**Mean nearest-neighbour distance and elastic constant C33 of crystals of space group I-4**

The following table holds calculated values. It gives the mean nearest-neighbour distance and elastic constant C33 for 12 crystals of space group I-4. The calculations used SevenNet-0 in SevenNet 0.13.0.

| crystal | mean nearest-neighbour distance (Å) | C33 (GPa) |
|---|---|---|
| AlIn4Sb5 | 2.7939 | 52.85 |
| CuAgHgSnTe4 | 2.6864 | 45.35 |
| In5As4P | 2.6290 | 64.13 |
| Zn2GeSnAs4 | 2.5098 | 66.70 |
| ZnAlGaSe4 | 2.4455 | 55.94 |
| Al5As4P | 2.4316 | 110.21 |
| Si9Sn | 2.3834 | 120.50 |
| ZrHfNb2O8 | 2.0177 | 233.07 |
| ZrHfGeSnO8 | 1.9478 | 291.98 |
| Zr2HfSiO8 | 1.8940 | 297.89 |
| Cd4SiGeO8 | 1.8669 | 103.74 |
| HfZn4SiO8 | 1.8510 | 150.20 |

The largest mean nearest-neighbour distance belongs to AlIn4Sb5. The smallest mean nearest-neighbour distance belongs to HfZn4SiO8. In most cases, the crystal with the higher elastic constant C33 has the smaller mean nearest-neighbour distance. ZrHfNb2O8 and Cd4SiGeO8 form an exception. ZrHfNb2O8 has the higher elastic constant C33 of the two, with 233.07 GPa against 103.74 GPa. Its mean nearest-neighbour distance, however, is larger, with 2.0177 Å against 1.8669 Å. The comparison of ZrHfGeSnO8 with HfZn4SiO8 also runs against the tendency. The elastic constant C33 is 291.98 GPa for ZrHfGeSnO8 and 150.20 GPa for HfZn4SiO8, so it is higher for ZrHfGeSnO8. The mean nearest-neighbour distance is 1.9478 Å for ZrHfGeSnO8 and 1.8510 Å for HfZn4SiO8, so it is larger for ZrHfGeSnO8.